Calculated values: band gaps of crystals of space group Cm that contain germanium

The following table gives calculated band gaps for 15 crystals of space group Cm that contain germanium. The calculations used HSE06 as implemented in the unnamed code. The crystal structures were relaxed beforehand with r2SCAN. The mean atomic mass is not a calculated result but follows directly from the chemical formula.

\begin{tabular}{lrr}
\hline
crystal & mean atomic mass (u) & band gap (eV) \\
\hline
VMoGe3As & 73.3 & 0.000 \\
GeSn2TeSe3 & 96.4 & 0.000 \\
VMoSiGe3 & 65.5 & 0.000 \\
Cu2GeS3 & 49.3 & 0.000 \\
VAlMoGe3 & 65.3 & 0.000 \\
GeSnTe2 & 111.6 & 0.684 \\
Si7Ge2Sn & 46.1 & 0.803 \\
Si9Ge2Sn & 43.1 & 0.874 \\
Si5Ge2Sn & 50.5 & 0.897 \\
Si3Ge11 & 63.1 & 0.983 \\
In2SiGeO7 & 40.2 & 4.270 \\
Ga2SiGeO7 & 32.0 & 4.751 \\
Al2SiGeO7 & 24.2 & 5.713 \\
La2SiGeO7 & 44.6 & 6.014 \\
Sc2SiGeO7 & 27.5 & 6.469 \\
\hline
\end{tabular}

Where the band gap is larger, the mean atomic mass is usually lower. One departure from the trend concerns GeSnTe2 and VMoSiGe3. The band gap is 0.684 eV for GeSnTe2 and 0.000 eV for VMoSiGe3, while the mean atomic mass is 111.6 u and 65.5 u respectively, so the mean atomic mass of GeSnTe2 is higher. A mean band gap of 5.443 eV applies to the 5 crystals that contain oxygen, while the rest average 0.424 eV.